# Calculated change in volume per atom, distance to the site's neighbours and maximum gap near the Fermi level of point defects in crystals that contain zinc

Calculations with PBEsol, carried out in VASP, yielded the change in volume per atom, distance to the site's neighbours and maximum gap near the Fermi level of the 12 point defects in crystals that contain zinc shown in the table.

| crystal | crystal structure | defect | change in volume (%) | mean distance to neighbours (Å) | max. gap near the Fermi level (eV) |
|---|---|---|---|---|---|
| SrZnNF | P4/nmm | 25% La | 0.447 | 2.4233 | 1.3 |
| ZnCd2Te3 | Imm2 | 6.67% As | −1.792 | 2.4948 | 0.7 |
| Zn5Cd3S8 | P3m1 | Mg-doped, cell of 48 atoms | 0.676 | 2.4478 | 1.3 |
| MgZn3O4 | P3m1 | Ga-doped, −2% biaxial strain in the (0001) plane, cell of 32 atoms | 0.566 | 1.8873 | 1.0 |
| ZnS | P6_3mc | 12.5% F | −2.151 | 2.2013 | 0.5 |
| ZnGeO3 | R3c | 25% Bi | 8.585 | 2.3091 | 1.1 |
| ZnAl2S4 | I-4 | 25% Ge | 2.468 | 2.3966 | 1.4 |
| ZnIn2O4 | spinel | 12.5% Ge | −1.209 | 1.9746 | 1.1 |
| MgZn2O3 | P31m | Ag-doped, cell of 36 atoms | 1.502 | 2.2011 | 1.0 |
| Zn2Cd3Te5 | R3m | Ga-doped, cell of 30 atoms | −0.200 | 2.7257 | 0.5 |
| ZnCd2Se3 | P3m1 | Mg-doped, cell of 36 atoms | 0.818 | 2.6092 | 0.6 |
| Zn5CdS6 | R3m | 20% Al | 2.049 | 2.3189 | 1.5 |

The distance to the site's neighbours ranges from 1.8873 Å for Ga-doped MgZn3O4 to 2.7257 Å for Ga-doped Zn2Cd3Te5. No consistent connection is found here between distance to the site's neighbours and maximum gap near the Fermi level. Although the distance to the site's neighbours is almost equal for ZnS with 12.5% F (2.2013 Å) and Ag-doped MgZn2O3 (2.2011 Å), the maximum gap near the Fermi level differs markedly, being 0.5 eV and 1.0 eV respectively. Crystals that contain oxygen, 4 in number, average 2.0930 Å in distance to the site's neighbours, while the remaining crystals average 2.4522 Å.